## Calculated band gap and effective hole mass of crystals that contain nitrogen

The following band gap and effective hole mass of 8 crystals that contain nitrogen come from calculations I ran in GPAW with LDA. Structural relaxation was done separately, with PBE+D3(BJ), before these runs.

| crystal | band gap (eV) | hole mass (mₑ) |
|---|---|---|
| LiYNCl (R3m) | 3.370 | 1.7 |
| AlGaB2N4 (P-6m2) | 2.147 | 0.5 |
| AlGaBN3 (P6_3mc) | 1.747 | 0.5 |
| ZrTiN2Cl2 (P2/m) | 0.921 | 0.8 |
| AlB3P2N2 (Pmm2) | 0.478 | 0.3 |
| GaB3P2N2 (Pmm2) | 0.458 | 0.3 |
| B2PN (Pmm2) | 0.363 | 0.5 |
| B2PN (P-6m2) | 0.334 | 0.1 |

The effective hole mass is largest for LiYNCl and smallest for B2PN (P-6m2). As a rule, a larger effective hole mass goes with a larger band gap in this table, with some exceptions. The tendency does not hold for ZrTiN2Cl2 and AlGaB2N4. Although ZrTiN2Cl2 has the larger effective hole mass, 0.8 mₑ compared with 0.5 mₑ, its band gap of 0.921 eV is smaller than the 2.147 eV of AlGaB2N4. The 4 crystals that contain phosphorus have a mean effective hole mass of 0.3 mₑ, against 0.9 mₑ for the others.

As is usual with LDA, the calculated band gaps are likely smaller than the measured ones.